Calculated maximum shift of a host atom, outward shift of the neighbours and density of states near the Fermi level of tungsten vacancies in crystals that contain molybdenum

The table below lists the maximum shift of a host atom, outward shift of the neighbours and density of states near the Fermi level of 8 tungsten vacancies in crystals that contain molybdenum. All values were calculated with PBEsol using the unnamed code.

| crystal | crystal structure | defect | max. shift of a host atom (Å) | mean outward shift of neighbours (Å) | DOS within 0.4 eV of the Fermi level (states/eV per atom) |
|---|---|---|---|---|---|
| WMo | C2/m | W vacancy (next to 2 Mo and 6 W), cell of 23 atoms | 0.032 | 0.0 | 0.6 |
| W4Mo3 | I4/mmm | W vacancy (next to 8 Mo), cell of 34 atoms | 0.023 | 0.0 | 0.6 |
| Al2WMo5 | P-4m2 | W vacancy, cell of 31 atoms | 0.083 | 0.0 | 0.5 |
| W6Mo | C2/m | W vacancy (next to 2 Mo and 6 W), cell of 27 atoms | 0.038 | 0.0 | 0.5 |
| W2MoN3 | P-6m2 | W vacancy, +2% biaxial strain in the (0001) plane, cell of 23 atoms | 0.115 | 0.1 | 0.5 |
| W3Mo2N5 | Cm | W vacancy (site 3 of 3), cell of 29 atoms | 0.127 | 0.1 | 0.4 |
| NbW2Mo2C5 | P3m1 | W vacancy (site 2 of 2), cell of 39 atoms | 0.134 | 0.1 | 0.3 |
| W3MoSi8 | P2/m | W vacancy (site 2 of 2), cell of 23 atoms | 0.082 | −0.1 | 0.1 |

There is a tendency in the table for the outward shift of the neighbours to be larger where the maximum shift of a host atom is larger. An exception is the W vacancy in W3MoSi8. Its maximum shift of a host atom (0.082 Å) is larger than that of the W vacancy in W4Mo3 (0.023 Å), while its outward shift of the neighbours (−0.1 Å) is smaller than that of the W vacancy in W4Mo3 (0.0 Å). A similar maximum shift of a host atom does not mean a similar outward shift of the neighbours. The W vacancy in Al2WMo5 (0.083 Å) and the W vacancy in W3MoSi8 (0.082 Å) show this, with outward shifts of the neighbours of 0.0 Å and −0.1 Å.